Listed: mean nearest-neighbour distance, lattice parameter b and lattice parameter c of 8 crystals of space group P2_1 that contain antimony, computed with PET-OMat-S in UPET. The mean atomic mass is given by the chemical formula alone and was not calculated.

```
crystal     mean nearest-neighbour distance (Å)  b (Å)  c (Å)  mean atomic mass (u)
Al2GaSbN2                                  2.07  5.595   6.19                  45.6
Co2SbAsSe2                                 2.42  5.907   5.91                  78.7
CrAlFeSb                                   2.52  4.957   4.94                  64.1
Pt2Sb2PCl                                  2.54  6.249   6.42                 116.7
Pd2Sb2PCl                                  2.54  6.305   6.39                  87.1
MnCrAlSb                                   2.56  5.047   4.99                  63.9
Pd2Sb2PBr                                  2.57  6.371   6.47                  94.5
Pd2Sb2PI                                   2.61  6.475   6.60                 102.4
```

At 6.60 Å, the lattice parameter c of Pd2Sb2PI is the largest in the table. The smallest is that of CrAlFeSb, at 4.94 Å. A tendency is seen: as the lattice parameter b rises, the lattice parameter c mostly rises with it. The trend is not followed by Co2SbAsSe2 and Al2GaSbN2. The lattice parameter b of Co2SbAsSe2 is larger (5.907 Å, against 5.595 Å for Al2GaSbN2), while the lattice parameter c of Co2SbAsSe2, at 5.91 Å, is smaller than the 6.19 Å of Al2GaSbN2.